Crystals that contain copper: Fermi velocity and density of states near the Fermi level

Ran 7 crystals that contain copper in Elk with WC. The table lists the resulting Fermi velocity and density of states near the Fermi level. Note on geometry. Relaxed earlier with r2SCAN, a different method. Mean atomic mass here is a formula value, not an output of the runs.

| crystal | structure | mean atomic mass (u) | mean Fermi velocity (×10⁵ m/s) | DOS within 0.2 eV of the Fermi level (states/eV per atom) |
|---|---|---|---|---|
| ScCuSn | half-Heusler | 75.74 | 3.84 | 0.2 |
| YInCu2 | Heusler | 82.70 | 6.73 | 0.4 |
| ScInCu2 | Heusler | 71.72 | 6.06 | 0.4 |
| TaCuRhRu | P4mm | 112.12 | 3.80 | 0.4 |
| CuPd | CsCl type | 84.98 | 2.99 | 1.0 |
| Cu2O | antifluorite | 47.70 | 1.10 | 1.4 |
| NiCuRu | Imm2 | 74.44 | 2.05 | 1.5 |

Largest value of density of states near the Fermi level is for NiCuRu (1.5 states/eV per atom). Smallest is for ScCuSn (0.2 states/eV per atom). Trend: higher Fermi velocity, lower density of states near the Fermi level. It holds for most rows, not all. Not all pairs follow. For YInCu2, Fermi velocity is 6.73 ×10⁵ m/s and density of states near the Fermi level is 0.4 states/eV per atom. For ScCuSn, Fermi velocity is 3.84 ×10⁵ m/s and density of states near the Fermi level is 0.2 states/eV per atom. So the higher Fermi velocity comes with the higher density of states near the Fermi level here.